We start from a table of 10 crystals that contain fluorine. For each one it gives the Debye temperature and formation energy, as calculated with SevenNet-l3i5+D3(BJ) in SevenNet.

| crystal | structure | elastic Debye temperature (K) | formation energy (eV/atom) |
|---|---|---|---|
| Ba3SrCl4F4 | I4mm | 238.59 | −3.4206 |
| BaSr3Cl4F4 | I4mm | 281.01 | −3.4156 |
| BaSrCl2F2 | Imma | 254.37 | −3.4154 |
| Mg3ZnF8 | Immm | 533.57 | −3.2986 |
| Na3ZrF8 | Cmcm | 296.73 | −2.9901 |
| MgZnF4 | I4_1md | 473.38 | −2.9805 |
| MgZn3F8 | Immm | 420.16 | −2.6628 |
| Li2SbOF5 | P3_1 | 426.49 | −2.5012 |
| Na5Cl4F | I4/mmm | 289.23 | −2.0166 |
| LiCd5O3F5 | R3m | 252.90 | −1.7669 |

The formation energy ranges from −3.4206 eV/atom for Ba3SrCl4F4 up to −1.7669 eV/atom for LiCd5O3F5. In this table, the Debye temperature and the formation energy show no clear relation. Splitting the table helps: the 3 crystals that contain strontium average −3.4172 eV/atom in formation energy, while the others average −2.6024 eV/atom. The Debye temperature is 254.37 K for BaSrCl2F2 and 252.90 K for LiCd5O3F5, nearly the same. The formation energy, however, is −3.4154 eV/atom for the first and −1.7669 eV/atom for the second.